Values of elastic constant C33 and elastic constant C12 for crystals that contain lead

We calculated the elastic constant C33 and elastic constant C12 of 19 crystals that contain lead with PET-MAD-S 1.6, using UPET, and collected the results in this table.

| crystal | C33 (GPa) | C12 (GPa) |
|---|---|---|
| Ba2ZrPbO6 (P4/mmm) | 272.8 | 64.78 |
| MgZnPbS3 (P3m1) | 140.6 | 69.17 |
| Ge11Pb (P3m1) | 121.4 | 34.53 |
| SiGe2Pb (R3m) | 108.7 | 35.67 |
| GePb3C2 (P3m1) | 105.0 | 37.40 |
| Zn2PbP2 (P-4m2) | 100.0 | 73.16 |
| Cd2PbSe2S (P-3m1) | 96.9 | 46.71 |
| PbSe (wurtzite) | 95.5 | 51.41 |
| Pb2SbI (P4/mmm) | 94.2 | 45.87 |
| ZnPb2TeSe2 (I4/mmm) | 93.2 | 38.42 |
| CdPbP2 (R3m) | 92.6 | 45.36 |
| SiGe2Pb (P-4m2) | 83.2 | 32.92 |
| GeSnPb2 (R3m) | 70.3 | 29.99 |
| Li2MgPb (P6_3/mmc) | 52.9 | 25.97 |
| SrPbCl4 (R-3m) | 52.7 | 29.77 |
| BaPb2As2 (P-3m1) | 50.9 | 49.59 |
| CaPb2SbP (P3m1) | 35.9 | 21.38 |
| Pb4P (I4/mmm) | 33.9 | 22.16 |
| SiPbP2 (P3m1) | 10.7 | 28.56 |

At 73.16 GPa, the elastic constant C12 of Zn2PbP2 is the highest elastic constant C12 here. The lowest elastic constant C12 is that of CaPb2SbP, at 21.38 GPa. The elastic constant C12 and the elastic constant C33 mostly move together, so a higher elastic constant C12 usually means a higher elastic constant C33. BaPb2As2 and Ge11Pb go against the trend. With 49.59 GPa against 34.53 GPa, BaPb2As2 has the higher elastic constant C12, yet its elastic constant C33 of 50.9 GPa is lower than the 121.4 GPa of Ge11Pb. On average, the elastic constant C12 is 60.25 GPa for the 3 crystals that contain zinc and 37.63 GPa for the rest.